**Calculated mean nearest-neighbour distance, lattice parameter c and density for crystals of space group Immm**

We ran BLYP calculations in SIESTA 5.4.2 for 6 crystals of space group Immm. The table gives the resulting mean nearest-neighbour distance, lattice parameter c and density for each of them. Keep in mind that volumes from BLYP tend to be slightly larger than measured ones, which makes the densities slightly too low.

| crystal | mean nearest-neighbour distance (Å) | c (Å) | density (g/cm³) |
|---|---|---|---|
| ZrNb2N3 | 2.2433 | 9.78 | 7.49 |
| Mg2CdO3 | 2.1640 | 9.58 | 5.04 |
| Mg2ZnO3 | 2.1477 | 9.16 | 4.44 |
| AlCo3 | 2.4897 | 8.10 | 7.06 |
| AlInCu2F8 | 1.9815 | 7.62 | 4.10 |
| Ti2TaVO8 | 1.9959 | 6.70 | 5.61 |

The highest density in the table belongs to ZrNb2N3, with 7.49 g/cm³, and the lowest to AlInCu2F8, with 4.10 g/cm³. Crystals with a larger mean nearest-neighbour distance mostly have a higher density as well. This does not hold for Mg2CdO3 and Ti2TaVO8. The mean nearest-neighbour distance of Mg2CdO3 is larger (2.1640 Å against 1.9959 Å), but its density of 5.04 g/cm³ is lower than the 5.61 g/cm³ of Ti2TaVO8. Among the entries, 3 crystals contain oxygen. Their density averages 5.03 g/cm³, and that of the other crystals 6.22 g/cm³. The mean nearest-neighbour distance is almost equal for AlInCu2F8 (1.9815 Å) and Ti2TaVO8 (1.9959 Å). Their density differs clearly, with 4.10 g/cm³ against 5.61 g/cm³.